**Crystals that contain germanium: band gap and effective hole mass**

For 10 crystals that contain germanium we have calculated the band gap and effective hole mass with rev-vdW-DF2, and the runs were done in VASP. The results are tabulated below.

```
crystal	structure	band gap (eV)	hole mass (mₑ)
Ge4TeSe3	P4mm	0.36	0.10
GeSnTeSe	P2_1/m	0.42	0.35
Ge2Bi3SbTe8	Pm	0.44	0.08
Ge7SnSe6S2	Pm	0.59	0.50
Ge5Sn3Se5S3	Pm	0.65	0.37
GeSnS2	Cc	1.06	0.42
Ge3SnSe4S4	P1	1.17	0.47
Zn2GeSn3O6	P4mm	1.41	0.86
SiGe3O8	C2/m	2.10	1.31
Ge2O3	Cmcm	2.29	1.70
```

Where the band gap is larger, the effective hole mass is mostly larger as well, though not in every case. Compare GeSnS2 and Ge7SnSe6S2. Although GeSnS2 has the larger band gap (1.06 eV, with 0.59 eV for Ge7SnSe6S2), its effective hole mass is smaller, at 0.42 mₑ against 0.50 mₑ. Of the crystals listed, 3 contain oxygen. Their mean band gap is 1.93 eV, whilst the others come to 0.67 eV.